### Computed formation energy and maximum atomic spin moment of crystals that contain titanium

For 12 crystals that contain titanium, the table reports the formation energy and maximum atomic spin moment. These are calculated values: GPAW 26.7.0 was used with LDA throughout. The column with the mean atomic mass is derived from the formula of each crystal rather than calculated.

| crystal | structure | mean atomic mass (u) | formation energy (eV/atom) | max. spin moment of an atom (μB) |
|---|---|---|---|---|
| TiCo2Sn | Heusler | 71.1 | −0.4464 | 0.82 |
| Ba2TiMnO6 | P4/mmm | 47.3 | −2.9658 | 2.55 |
| Hf2TiNbO8 | Cmm2 | 52.1 | −3.4676 | 0.34 |
| LaScTiAlO6 | R3 | 35.5 | −3.4889 | 0.64 |
| TiMnPb2O6 | P4/mmm | 61.3 | −2.1193 | 2.55 |
| ZrTiCl2F2 | P-6m2 | 41.3 | −2.0952 | 0.70 |
| TiTaO4 | P-4m2 | 48.8 | −3.1059 | 0.54 |
| TiVO4 | P2_1/c | 27.1 | −3.0145 | 0.82 |
| TiVO4 | I-4m2 | 27.1 | −2.9934 | 0.76 |
| TiClF3 | cubic perovskite | 28.1 | −2.6306 | 0.00 |
| Ca2TiMnO6 | P4/mmm | 27.9 | −2.9983 | 2.48 |
| TiAlNi | Amm2 | 44.5 | −0.5092 | 0.29 |

TiMnPb2O6 and ZrTiCl2F2 are a useful pair to compare. Their formation energy is nearly equal, −2.1193 eV/atom and −2.0952 eV/atom, while the maximum atomic spin moment differs clearly, 2.55 μB and 0.70 μB. In this table, the formation energy and the maximum atomic spin moment show no clear relation to each other. Among the crystals, 3 contain manganese. Their mean maximum atomic spin moment is 2.53 μB, compared with 0.55 μB for the others.